Crystals of three elements: Young's modulus, mean nearest-neighbour distance and transverse speed of sound

The table lists the Young's modulus, mean nearest-neighbour distance and transverse speed of sound of 11 crystals of three elements. All values were calculated with PBEsol in CP2K.

```
crystal                    Young's modulus (GPa)  mean nearest-neighbour distance (Å)  transverse speed of sound (km/s)
Zn2SeO (P-4m2)                             81.91                                2.179                               2.3
LuYO3 (P3m1)                              135.48                                2.233                               2.5
Ca4SO3 (Pm-3m)                            150.88                                2.544                               4.5
Al3Ni4Sn (Im-3m)                          172.67                                2.558                               3.1
Sr3ZnO4 (Pm-3m)                           150.55                                2.495                               3.4
LiSbSe2 (I4_1/amd)                         76.86                                2.840                               2.5
MgZnO2 (P4/mmm)                           234.43                                2.139                               4.2
CaRu4Sb12 (Im-3)                          108.60                                2.697                               2.3
W2S3O3 (C2/m)                              80.53                                2.004                               2.5
BaZrO3 (cubic perovskite)                 249.08                                2.279                               4.0
ZrSO (P2_13)                              146.52                                2.252                               3.3
```

There is a tendency for the Young's modulus to increase with the transverse speed of sound. Compare LiSbSe2 and CaRu4Sb12. The transverse speed of sound is 2.5 km/s for LiSbSe2 and 2.3 km/s for CaRu4Sb12. The Young's modulus of LiSbSe2, 76.86 GPa, is nevertheless lower than that of CaRu4Sb12, 108.60 GPa. Crystals that contain oxygen (8 of them) have a mean transverse speed of sound of 3.3 km/s, compared with 2.6 km/s for the others.